This table gathers calculated band gaps for 11 crystals of space group C2/m. The calculations were done in VASP 6.6.1 with AM05. The geometries were not relaxed in this step, but earlier with PBEsol. Unlike the other columns, the mean atomic mass is not calculated here but taken from the formula.

| crystal | mean atomic mass (u) | band gap (eV) |
|---|---|---|
| GeSn2Te4 | 117.21 | 0.000 |
| Sb2As2Te3Se3 | 101.31 | 0.000 |
| CrPdO2 | 47.60 | 0.000 |
| Pt4SiGe | 146.84 | 0.000 |
| Sc3Al2N5 | 25.89 | 0.368 |
| GeSe4C | 66.75 | 0.388 |
| SrTaNO2 | 62.91 | 1.042 |
| SiSn3O8 | 42.68 | 1.371 |
| SiGe3O8 | 31.16 | 2.329 |
| ZrTiO4 | 33.85 | 2.689 |
| ZnSiO3 | 28.29 | 2.927 |

The band gap and the mean atomic mass mostly move in opposite directions here. Not every pair fits. SiSn3O8 has a band gap of 1.371 eV and Sc3Al2N5 one of 0.368 eV, so the band gap of SiSn3O8 is larger, but the mean atomic mass of SiSn3O8 is higher: 42.68 u, compared with 25.89 u for Sc3Al2N5. The 6 crystals that contain oxygen have a mean band gap of 1.726 eV, the others one of 0.151 eV. Band gaps calculated with AM05 are usually smaller than measured ones.